Table 1 lists the density, mean nearest-neighbour distance and density of states near the Fermi level of 9 crystals of space group P6/mmm. I calculated all values with rev-vdW-DF2 in CP2K.

\begin{tabular}{lrrr}
\hline
crystal & density (g/cm³) & mean nearest-neighbour distance (Å) & DOS within 0.2 eV of the Fermi level (states/eV per atom) \\
\hline
LaAg2 & 7.956 & 2.988 & 0.908 \\
SrAg5 & 7.933 & 2.924 & 0.411 \\
SrPd5 & 9.122 & 2.778 & 0.971 \\
Ta & 16.380 & 2.717 & 1.049 \\
YB2 & 5.074 & 2.169 & 0.325 \\
LuB2 & 9.893 & 2.111 & 0.289 \\
ZrB2 & 6.064 & 2.070 & 0.097 \\
MgB2 & 2.621 & 2.023 & 0.229 \\
MoB2 & 7.367 & 1.968 & 0.502 \\
\hline
\end{tabular}

I find the highest density of states near the Fermi level for Ta (1.049 states/eV per atom) and the lowest density of states near the Fermi level for ZrB2 (0.097 states/eV per atom). On the whole, the density of states near the Fermi level rises with the density: where the density is higher, the density of states near the Fermi level is mostly higher too. The trend breaks down for LuB2 relative to MoB2. Its density is higher, at 9.893 g/cm³ against 7.367 g/cm³, but its density of states near the Fermi level is lower, at 0.289 states/eV per atom against 0.502 states/eV per atom. A similar density does not imply a similar density of states near the Fermi level here. The density of LaAg2 is 7.956 g/cm³ and that of SrAg5 is 7.933 g/cm³, but their densities of states near the Fermi level are 0.908 states/eV per atom and 0.411 states/eV per atom. I find a mean density of states near the Fermi level of 0.288 states/eV per atom for the 5 crystals that contain boron, and of 0.835 states/eV per atom for the rest.